The table below lists the maximum shift of a host atom, defect formation energy and density of states near the Fermi level of 6 boron interstitials in crystals that contain nitrogen, calculated with PBE in the unnamed plane-wave code.

```
crystal   crystal structure                                                                   defect  max. shift of a host atom (Å)  defect formation energy (eV)  DOS within 0.4 eV of the Fermi level (states/eV per atom)
Ta4Co2N               Fd-3m                                         B interstitial, cell of 29 atoms                          0.098                          0.63                                                      0.894
Ti3MoN2                Imm2  B interstitial, −3% biaxial strain in the (001) plane, cell of 31 atoms                          0.105                         -0.43                                                      0.595
W2MoN3                  R32                                         B interstitial, cell of 25 atoms                          0.737                          3.11                                                      0.447
Ti6CN5                 Cmmm                                         B interstitial, cell of 25 atoms                          0.330                          4.56                                                      0.393
ZrTi3N4                Cmmm                                         B interstitial, cell of 33 atoms                          1.363                          4.11                                                      0.377
Hf2TiCN2               Imm2                                         B interstitial, cell of 31 atoms                          0.574                          3.78                                                      0.317
```

The defect formation energy ranges from -0.43 eV for the B interstitial in Ti3MoN2 to 4.56 eV for the B interstitial in Ti6CN5. As a rule, a higher defect formation energy goes with a lower density of states near the Fermi level in this table, with some exceptions. The B interstitial in Ti6CN5 and the B interstitial in Hf2TiCN2 go against this. The defect formation energy of the B interstitial in Ti6CN5 is higher (4.56 eV against 3.78 eV), but its density of states near the Fermi level is higher than that of the B interstitial in Hf2TiCN2 (0.393 states/eV per atom against 0.317 states/eV per atom). All defects here are neutral. Their energies refer to atoms exchanged with the pure elements.